For 15 crystals of three elements, the density and volume per atom were calculated with PBE, using VASP 6.6.1, and the results are collected in the following table. Unlike the other columns, the mean atomic mass is not calculated but taken from the formula.

| crystal | density (g/cm³) | mean atomic mass (u) | volume per atom (Å³) |
|---|---|---|---|
| KBe2Br (Cmmm) | 1.7 | 34.26 | 33.47 |
| MgZn3O4 (Pm-3m) | 5.9 | 35.56 | 10.06 |
| PrBe3Si (P2/m) | 3.9 | 39.21 | 16.79 |
| SrMgCl4 (P4/mmm) | 2.8 | 42.29 | 25.29 |
| Nb2SiO3 (P-6m2) | 3.5 | 43.65 | 20.70 |
| Al3Ga2As5 (P1) | 4.2 | 59.50 | 23.65 |
| Al4NiPd3 (P4/mmm) | 7.2 | 60.74 | 13.99 |
| Zn3BeSe4 (Pmm2) | 4.9 | 65.13 | 21.98 |
| Rb3YP2 (Ibam) | 3.0 | 67.88 | 37.10 |
| NaTaO (Cmmm) | 8.4 | 73.31 | 14.55 |
| SmAl3Pd2 (P6/mmm) | 6.6 | 74.02 | 18.49 |
| SnBr4Cl (P-6m2) | 3.2 | 78.96 | 40.68 |
| La3Si2O (P6/mmm) | 3.9 | 81.48 | 35.01 |
| CaHf3O2 (P6/mmm) | 10.1 | 101.26 | 16.71 |
| AlIn2Sb3 (P-6m2) | 6.5 | 103.65 | 26.43 |

Of the crystals listed, CaHf3O2 has the highest density, 10.1 g/cm³, and KBe2Br the lowest, 1.7 g/cm³. In general, a larger volume per atom goes together with a lower density. An exception is AlIn2Sb3. Its volume per atom of 26.43 Å³ exceeds the 16.79 Å³ of PrBe3Si, but its density, 6.5 g/cm³, is higher than that of PrBe3Si, 3.9 g/cm³. The mean atomic mass of AlIn2Sb3 is 103.65 u, whereas that of PrBe3Si is 39.21 u. This difference outweighs the larger volume per atom of AlIn2Sb3 and makes it the denser crystal. Although the volume per atom is almost equal for PrBe3Si (16.79 Å³) and CaHf3O2 (16.71 Å³), the density differs markedly, at 3.9 g/cm³ against 10.1 g/cm³.